I calculated the density, volume per atom and band gap of 7 crystals of space group I4_1/amd with LDA in Quantum ESPRESSO and list the results in the table below. I list the mean atomic mass for reference. It follows from the chemical formula rather than from the calculations.

```
crystal  density (g/cm³)  volume per atom (Å³)  band gap (eV)  mean atomic mass (u)
ZrO2                 4.9                13.914           3.91                  41.1
LaVO4                4.8                14.551           3.00                  42.3
NbBO4                5.4                 8.611           2.86                  28.0
BSbO4                6.1                 8.919           1.76                  32.8
Mo2N                 9.9                11.568           0.00                  68.6
NbO2                 6.1                11.404           0.00                  41.6
In                   7.6                25.062           0.00                 114.8
```

I observe a tendency for the volume per atom to increase along with the mean atomic mass, with some exceptions. Compare Mo2N and ZrO2. The mean atomic mass of Mo2N is higher (68.6 u against 41.1 u), but its volume per atom is smaller (11.568 Å³ against 13.914 Å³), contrary to the tendency. I find the largest volume per atom for In and the smallest for NbBO4, at 25.062 Å³ and 8.611 Å³ respectively.

Band gaps calculated with LDA are usually smaller than measured ones.